Crystals of space group R3m: minimum direct gap, mean nearest-neighbour distance and density

For 10 crystals of space group R3m, the minimum direct gap, mean nearest-neighbour distance and density were calculated with vdW-DF-C09 in SIESTA and are given below. Mean atomic masses are taken from the chemical formula, not calculated.

\begin{tabular}{lrrrr}
\hline
crystal & minimum direct gap (eV) & mean atomic mass (u) & mean nearest-neighbour distance (Å) & density (g/cm³) \\
\hline
AlBN2 & 3.905 & 16.5 & 1.651 & 3.296 \\
MgCdS2 & 1.966 & 50.2 & 2.475 & 3.495 \\
Ga5As2P3 & 0.872 & 59.1 & 2.399 & 4.525 \\
GaSe & 0.713 & 74.3 & 2.466 & 5.059 \\
InBSbP & 0.691 & 69.6 & 2.213 & 5.225 \\
Zn2AsI & 0.495 & 83.1 & 2.472 & 5.289 \\
ZnCdSe2 & 0.712 & 83.9 & 2.519 & 5.365 \\
ZnCdTe2 & 0.716 & 108.2 & 2.712 & 5.618 \\
MgHgSe2 & 0.384 & 95.7 & 2.608 & 5.693 \\
MoSeS & 1.655 & 69.0 & 2.458 & 6.158 \\
\hline
\end{tabular}

The minimum direct gap ranges from 0.384 eV for MgHgSe2 to 3.905 eV for AlBN2. A larger minimum direct gap mostly goes with a lower mean atomic mass. ZnCdTe2 and InBSbP do not follow this: ZnCdTe2 has the larger minimum direct gap (0.716 eV against 0.691 eV), but its mean atomic mass is higher (108.2 u against 69.6 u).